**Calculated maximum gap near the Fermi level, defect formation energy and maximum shift of a host atom for point defects in crystals that contain indium**

For 10 point defects in crystals that contain indium, the maximum gap near the Fermi level, defect formation energy and maximum shift of a host atom were calculated with PBEsol in VASP 6.6.1 and collected in the table below.

<table>
<tr><th>crystal</th><th>crystal structure</th><th>defect</th><th>max. gap near the Fermi level (eV)</th><th>defect formation energy (eV)</th><th>max. shift of a host atom (Å)</th></tr>
<tr><td>GaInP2</td><td>R3m</td><td>Ga-on-In antisite, cell of 28 atoms</td><td>0.71</td><td>-0.51</td><td>0.15</td></tr>
<tr><td>AlGaIn2O6</td><td>Cm</td><td>Ga-on-In antisite (site 1 of 2), cell of 30 atoms</td><td>1.93</td><td>-0.45</td><td>0.17</td></tr>
<tr><td>Sc3InN4</td><td>R-3m</td><td>N vacancy (next to 3 In and 3 Sc), cell of 31 atoms</td><td>0.42</td><td>2.04</td><td>0.09</td></tr>
<tr><td>InAlSb2</td><td>P-4m2</td><td>Al vacancy, cell of 31 atoms</td><td>0.37</td><td>2.38</td><td>0.39</td></tr>
<tr><td>Ga3In2N5</td><td>C2</td><td>N vacancy (site 2 of 3), cell of 29 atoms</td><td>1.72</td><td>2.44</td><td>0.22</td></tr>
<tr><td>Sc5InN6</td><td>C2/m</td><td>N vacancy (next to 1 In and 5 Sc), cell of 35 atoms</td><td>0.21</td><td>2.79</td><td>0.22</td></tr>
<tr><td>Al2GaInP4</td><td>Pm</td><td>In interstitial, cell of 33 atoms</td><td>1.08</td><td>2.96</td><td>2.88</td></tr>
<tr><td>Al3InO6</td><td>Cm</td><td>In-on-Al antisite (site 2 of 3), cell of 30 atoms</td><td>2.81</td><td>3.82</td><td>0.33</td></tr>
<tr><td>In3BiO6</td><td>R3</td><td>In vacancy (site 1 of 3), cell of 29 atoms</td><td>0.62</td><td>5.52</td><td>0.44</td></tr>
<tr><td>GaInCu2O4</td><td>P-3m1</td><td>In vacancy, cell of 31 atoms</td><td>0.45</td><td>5.59</td><td>0.23</td></tr>
</table>

The maximum gap near the Fermi level ranged from 0.21 eV for the N vacancy in Sc5InN6 to 2.81 eV for the In-on-Al antisite in Al3InO6. No clear relation between the maximum gap near the Fermi level and the maximum shift of a host atom appeared in this table. For the 4 crystals that contain aluminium, the mean maximum gap near the Fermi level came to 1.55 eV. The remaining crystals averaged 0.69 eV. All defects were neutral. Their energies referred to atoms exchanged with the pure elements.